### Crystals that contain aluminium: band gaps

For 6 crystals that contain aluminium we calculated the band gaps with HSEsol, using the unnamed code, and collected the results in the table below. The structures used here are not relaxed with the same method. They were relaxed earlier with LDA. Unlike the other columns, the mean atomic mass does not come from the calculations but from the formula of each crystal.

| crystal | mean atomic mass (u) | band gap (eV) |
|---|---|---|
| Al3InSb4 (R3m) | 85.4 | 1.4 |
| GaAlAs2 (P-4m2) | 61.6 | 1.9 |
| GaAlAs2 (P3m1) | 61.6 | 1.6 |
| GaAlAs2 (Cm) | 61.6 | 1.9 |
| ScAlGa2O6 (Cm) | 30.7 | 5.3 |
| Al2O3 (R-3c) | 20.4 | 8.3 |

The mean atomic mass and the band gap mostly move in opposite directions: a higher mean atomic mass usually comes with a smaller band gap.